## Computed surface energy and mean nearest-neighbour distance for films that contain calcium

Using SevenNet-0+D3(BJ) in SevenNet 0.13.0, we computed the surface energy and mean nearest-neighbour distance of 8 films that contain calcium. The table summarizes what came out.

| crystal | crystal structure | film | surface energy (J/m²) | mean nearest-neighbour distance (Å) |
|---|---|---|---|---|
| Sr3Ca2O5(010) | C2/m | 5.2 Å | 1.574 | 2.362 |
| CaF2(311) | fluorite | 11.4 Å | 1.172 | 2.246 |
| BaCaS2(11-20) | R-3m | 8.5 Å | 0.889 | 2.806 |
| Ca4SbAsO(100) | I4mm | 4.6 Å | 0.877 | 2.543 |
| CaHfO2F2(11-20) | R3m | 3.7 Å | 0.870 | 2.065 |
| CaIn2P2(11-20) | P6_3/mmc | 4.0 Å | 0.843 | 2.578 |
| Ca3BN3(110) | P4/mmm | 5.0 Å | 0.762 | 1.874 |
| Ca4SiGe(101) | P4/mmm | 16.4 Å | 0.597 | 3.054 |

- Of the crystals listed, Sr3Ca2O5(010) has the highest surface energy (1.574 J/m²) and Ca4SiGe(101) has the lowest surface energy (0.597 J/m²).
- There is no clear connection here between surface energy and mean nearest-neighbour distance.
- The mean surface energy is 1.107 J/m² among the 3 crystals that contain oxygen and 0.853 J/m² among those that do not.